For 11 crystals that contain tin, the volume per atom, formation energy and minimum optical phonon frequency were calculated with MACE-MPA-0 using MACE 0.3.16, and the results are collected in the table below.

```
crystal            volume per atom (Å³)  formation energy (eV/atom)  min. optical phonon at Γ (cm⁻¹)
Si3Sn13 (P3m1)                   32.497                        0.09                               14
CdCuSn2O6 (R3)                   12.623                       -1.39                              101
Ag2AuSn (Pmm2)                   19.516                       -0.06                               42
HfPt2Sn (Heusler)                18.456                       -0.76                               18
Zr2SnPbO6 (Pmm2)                 15.175                       -2.57                              -80
Ta3Sn (Pm-3n)                    18.586                       -0.07                               60
NiCuPd4Sn2 (Pmmm)                15.687                       -0.37                               76
Zr4Hf3Sn (Pmm2)                  22.683                       -0.11                               44
SnPb2Te2Se (Cm)                  32.901                       -0.42                              -41
SnO2 (rutile)                    12.534                       -1.82                              112
Ti2FeSnC (P4/mmm)                13.639                       -0.42                              -68
```

Sorting the table by volume per atom shows the formation energy generally increasing as well, with some exceptions. SnPb2Te2Se and Ta3Sn go against this tendency. SnPb2Te2Se has the larger volume per atom (32.901 Å³ against 18.586 Å³), yet its formation energy is lower (-0.42 eV/atom against -0.07 eV/atom). A second departure from the trend is found for Zr2SnPbO6 and CdCuSn2O6. Although the volume per atom of Zr2SnPbO6 is larger (15.175 Å³ compared with 12.623 Å³), its formation energy is lower, at -2.57 eV/atom against -1.39 eV/atom for CdCuSn2O6. In terms of formation energy, the extremes are Si3Sn13 (0.09 eV/atom) and Zr2SnPbO6 (-2.57 eV/atom). A negative value in the table denotes an imaginary frequency, which indicates that the structure is not stable in this form.